### Results for crystals that contain zinc: formation energy and Fermi velocity

For 6 crystals that contain zinc, the table gives the formation energy and Fermi velocity as calculated with rev-vdW-DF2 in VASP.

```
crystal     structure  formation energy (eV/atom)  mean Fermi velocity (×10⁵ m/s)
TiZn3           Fm-3m                       -0.10                             3.5
ZnFePBr           R3m                       -0.11                             2.1
ZnNiSb   half-Heusler                       -0.22                             8.2
ZnGeS2           P4mm                       -0.25                             4.9
Zn2SeS           Amm2                       -0.44                             3.3
ZnFeO2         P4/mmm                       -1.02                             3.7
```

No tendency connects the Fermi velocity with the formation energy among these crystals. The highest formation energy in the table belongs to TiZn3, the lowest formation energy to ZnFeO2.